# Calculated density, Fermi velocity and mean nearest-neighbour distance for elemental crystals

Each row gives density, Fermi velocity and mean nearest-neighbour distance for one of 8 elemental crystals. The numbers were calculated with LDA, using GPAW.

```
crystal,structure,density (g/cm³),mean Fermi velocity (×10⁵ m/s),mean nearest-neighbour distance (Å)
Ir,I4/mmm,22.5,6.753,2.6224
Ir,bcc,22.4,2.970,2.6455
Au,I4/mmm,19.2,13.776,2.8264
Rh,hcp,12.8,4.015,2.6497
Nb,fcc,8.8,5.247,2.9200
In,I4_1/amd,7.6,13.376,2.9852
Sc,R-3m,3.3,2.188,3.1211
Ca,hcp,1.7,2.941,3.7686
```

Of all entries, Ir (I4/mmm) has the highest density, 22.5 g/cm³. Ca has the lowest one, 1.7 g/cm³. Crystals with a higher density mostly have a smaller mean nearest-neighbour distance. The tendency does not hold for Au compared with Rh. Au has the higher density, 19.2 g/cm³ against 12.8 g/cm³. Its mean nearest-neighbour distance of 2.8264 Å is still larger than the 2.6497 Å of Rh.

Volumes from LDA tend to be a little too small. As a result, densities are a little too high.